Crystals of 5 elements compared by density, volume per atom, formation energy and shear modulus

Here we collect the density, volume per atom, formation energy and shear modulus of 9 crystals of 5 elements. Every value was calculated with PET-MAD-S 1.6, using UPET.

| crystal | density (g/cm³) | volume per atom (Å³) | formation energy (eV/atom) | shear modulus (GPa) |
|---|---|---|---|---|
| Mg2ZnCd2HgTe6 (C2) | 5.39 | 33.51 | -0.6882 | 14.6 |
| LiCuHgPbTe4 (I-4) | 6.31 | 32.54 | -0.3526 | 9.8 |
| Al3Ga2In5Sb6As4 (Pm) | 5.16 | 29.36 | -0.2999 | 25.9 |
| AlGa6InSb6As2 (Imm2) | 5.29 | 28.24 | -0.2435 | 28.1 |
| Zn4Cd8Te4Se3S5 (P1) | 5.27 | 27.14 | -0.7238 | 17.6 |
| Ga2InSbAsP (Pmm2) | 5.24 | 25.46 | -0.3219 | 32.7 |
| Zn3Sn2PbAs5P (I2_12_12_1) | 5.72 | 25.29 | -0.2116 | 31.9 |
| CuAg3Ge4P4S4 (R3m) | 4.62 | 20.91 | -0.1846 | 29.6 |
| ZrHfTiWSi8 (P2) | 6.75 | 14.88 | -0.4061 | 104.8 |

If you sort the crystals by shear modulus, the volume per atom generally falls as you go, if not at every single step. Ga2InSbAsP goes against this: its shear modulus is higher than that of CuAg3Ge4P4S4 (32.7 GPa against 29.6 GPa), yet its volume per atom is larger (25.46 Å³ against 20.91 Å³). The shear modulus ranges from 9.8 GPa for LiCuHgPbTe4 up to 104.8 GPa for ZrHfTiWSi8. The mean shear modulus is 14.0 GPa among the 3 crystals that contain tellurium, compared with 42.2 GPa among the rest.

These results do not show whether each crystal can be made. Some of them exist only on paper so far.